# Calculated minimum direct gap, ionisation energy and electron affinity for films that contain nitrogen

Below are the minimum direct gap, ionisation energy and electron affinity of 9 films that contain nitrogen, all calculated with r2SCAN+rVV10 in VASP 6.6.1. These calculations start from structures that had already been relaxed with PBEsol.

| crystal | crystal structure | film | minimum direct gap (eV) | ionisation energy (eV) | electron affinity (eV) |
|---|---|---|---|---|---|
| AlN(001) | – | 10 Å, Al at the surface | 3.8 | 4.993 | 1.223 |
| ZrNF(110) | half-Heusler | 9.1 Å | 3.5 | 5.039 | 1.782 |
| ScAlN2(11-20) | P3m1 | 10.0 Å | 2.6 | 4.465 | 1.902 |
| Ga2In2AsP2N(11-20) | – | 8 Å, N at the surface | 1.3 | 5.397 | 4.092 |
| Ga4AsPN2(11-20) | – | 7 Å, P at the surface | 0.9 | 5.293 | 4.435 |
| Sc2Al3N5(001) | – | 10 Å, Sc at the surface | 0.8 | 2.622 | 1.804 |
| Ga4SbAsN2(11-20) | – | 7 Å, Sb at the surface | 0.8 | 4.901 | 4.138 |
| InN(10-10) | wurtzite | 12.3 Å | 0.3 | 5.277 | 4.937 |
| In5P3N2(110) | – | 10 Å, N at the surface | 0.2 | 4.912 | 4.723 |

AlN(001) has the largest minimum direct gap in the table, at 3.8 eV, and In5P3N2(110) the smallest, at 0.2 eV. There is a tendency for a larger electron affinity to come with a smaller minimum direct gap. Ga2In2AsP2N(11-20) and Sc2Al3N5(001) go the other way. The electron affinity is 4.092 eV for Ga2In2AsP2N(11-20) and 1.804 eV for Sc2Al3N5(001), so larger for Ga2In2AsP2N(11-20), but the minimum direct gap of Ga2In2AsP2N(11-20) is larger, 1.3 eV against 0.8 eV. ZrNF(110) and Sc2Al3N5(001) have nearly the same electron affinity (1.782 eV and 1.804 eV), but clearly different values of the minimum direct gap: 3.5 eV against 0.8 eV.